For 10 point defects in crystals that contain copper, the substitution energy and density of states near the Fermi level were calculated with r2SCAN, using the unnamed plane-wave code, and the results are collected in the following table.

```
crystal	crystal structure	defect	substitution energy (eV)	DOS within 0.4 eV of the Fermi level (states/eV per atom)
Cu4O3	I4_1/amd	Zn-doped, cell of 28 atoms	-1.2	0.134
CuSn	NiAs type	Au-doped, cell of 32 atoms	-0.3	0.288
Cu3Au	Cu3Au type	Ni-doped, cell of 32 atoms	0.2	0.305
CuRh2Se4	spinel	I-doped, cell of 28 atoms	0.4	0.421
CoCuSn4	P4/mmm	Fe-doped, cell of 24 atoms	0.7	0.460
Cu3Sn	P6_3/mmc	Fe-doped, cell of 24 atoms	0.8	0.308
Cu3Pt	Cu3Au type	Co-doped, cell of 32 atoms	1.1	0.427
Cu3SbSe4	Pmn2_1	Bi-doped, cell of 32 atoms	1.2	0.417
Cu2GeS3	Imm2	As-doped, cell of 30 atoms	1.4	0.196
CaCuO2	P4/mmm	Se-doped, cell of 32 atoms	4.4	0.196
```

The substitution energy and the density of states near the Fermi level show no discernible correlation here. Of the crystals listed, Se-doped CaCuO2 has the highest substitution energy, at 4.4 eV, and Zn-doped Cu4O3 the lowest substitution energy, at -1.2 eV. The defects considered are neutral, and their energies refer to atoms exchanged with the pure elements.